This table contains 7 crystals of space group Cm that contain selenium. Their Young's modulus, minimum optical phonon frequency and maximum zone-centre phonon frequency without LO shift were computed with MACE-MPA-0+D3(BJ) in MACE.

| crystal | Young's modulus (GPa) | min. optical phonon at Γ (cm⁻¹) | max. phonon at Γ, no LO shift (cm⁻¹) |
|---|---|---|---|
| W3MoSe2S6 | 108 | 79.7 | 426.22 |
| Mo4Te2SeS5 | 75 | 63.0 | 421.13 |
| Ga3In3TeSe5 | 43 | 45.1 | 253.84 |
| Bi2Sb2Te3Se3 | 39 | 38.8 | 178.51 |
| Ga5InTe5Se | 39 | 35.0 | 248.46 |
| Hg5Te3Se2 | 33 | 20.3 | 154.14 |
| In8Se7S | 37 | 17.4 | 263.92 |

As a rule, crystals whose Young's modulus is higher also have a higher minimum optical phonon frequency. The tendency is not followed by In8Se7S and Hg5Te3Se2. Although the Young's modulus of In8Se7S is higher (37 GPa against 33 GPa), its minimum optical phonon frequency is lower than that of Hg5Te3Se2 (17.4 cm⁻¹ against 20.3 cm⁻¹). The highest minimum optical phonon frequency in the table is found for W3MoSe2S6 (79.7 cm⁻¹), the lowest for In8Se7S (17.4 cm⁻¹). These results do not indicate whether every crystal listed can be made, and some of the crystals exist only on paper.